For 7 point defects in crystals that contain carbon we calculated density of states near the Fermi level, maximum shift of a host atom and defect formation energy with r2SCAN+SOC, using the unnamed plane-wave code, and collected the results in the table.

```
crystal,crystal structure,defect,DOS within 0.4 eV of the Fermi level (states/eV per atom),max. shift of a host atom (Å),defect formation energy (eV)
Si4Sn3C3,R3m,"C vacancy (site 3 of 3), cell of 29 atoms",0.182,1.31,-2.073
Zr3NbC2N2,R-3m,"Zr-on-Nb antisite, cell of 32 atoms",0.297,0.04,-0.638
TaNbC2,R-3m,"H interstitial, cell of 29 atoms",0.297,0.17,1.813
NbWSi2C4,P3m1,"W vacancy, cell of 31 atoms",0.261,0.14,1.947
Y8C3N,R-3m,"Y vacancy (next to 2 C and 1 N), cell of 23 atoms",0.671,0.23,3.264
Nb10Si6C,P-31m,"Nb interstitial, cell of 35 atoms",0.456,0.28,5.213
Ti4Al2WC3,R3m,"Ti vacancy (site 1 of 4), cell of 39 atoms",0.334,0.09,6.403
```

There is a tendency for the defect formation energy to be higher in crystals whose density of states near the Fermi level is higher. The Y vacancy in Y8C3N and the Ti vacancy in Ti4Al2WC3 go against this. The density of states near the Fermi level is 0.671 states/eV per atom for the Y vacancy in Y8C3N and 0.334 states/eV per atom for the Ti vacancy in Ti4Al2WC3, while the defect formation energy is 3.264 eV for the Y vacancy in Y8C3N and 6.403 eV for the Ti vacancy in Ti4Al2WC3, so the Y vacancy in Y8C3N has the lower defect formation energy despite its higher density of states near the Fermi level. The highest density of states near the Fermi level in the table belongs to the Y vacancy in Y8C3N, at 0.671 states/eV per atom. At the other end is the C vacancy in Si4Sn3C3, with 0.182 states/eV per atom.

The defects are neutral, and their energies refer to atoms exchanged with the pure elements.